# Computed density of states near the Fermi level and Fermi velocity for crystals of space group P4/mmm

We calculate density of states near the Fermi level and Fermi velocity for 7 crystals of space group P4/mmm with TPSS, running VASP 6.6.1, and list the results below. We take structures that were relaxed beforehand with r2SCAN, not with the method of these calculations. Mean atomic mass needs no calculation. The formula fixes it.

\begin{tabular}{lrrr}
\hline
crystal & DOS within 0.2 eV of the Fermi level (states/eV per atom) & mean atomic mass (u) & mean Fermi velocity (×10⁵ m/s) \\
\hline
Zr2TiAl & 1.091 & 64 & 3.189 \\
Zr2TiIn & 0.964 & 86 & 2.848 \\
TiAlRu2 & 0.610 & 69 & 3.892 \\
Pt2SeO & 0.604 & 121 & 7.234 \\
LaInN2 & 0.304 & 70 & 2.841 \\
InAg2Au & 0.283 & 132 & 12.250 \\
InAuPd2 & 0.193 & 131 & 6.279 \\
\hline
\end{tabular}

The mean atomic mass and the density of states near the Fermi level tend to move in opposite directions: a higher mean atomic mass usually comes with a lower density of states near the Fermi level. Zr2TiIn and TiAlRu2 do not fit the tendency. With the higher mean atomic mass (86 u against 69 u), Zr2TiIn still has the higher density of states near the Fermi level (0.964 states/eV per atom against 0.610 states/eV per atom). The density of states near the Fermi level is highest for Zr2TiAl (1.091 states/eV per atom) and lowest for InAuPd2 (0.193 states/eV per atom). Averaged over the 3 crystals that contain titanium, the density of states near the Fermi level is 0.888 states/eV per atom, against 0.346 states/eV per atom for the rest.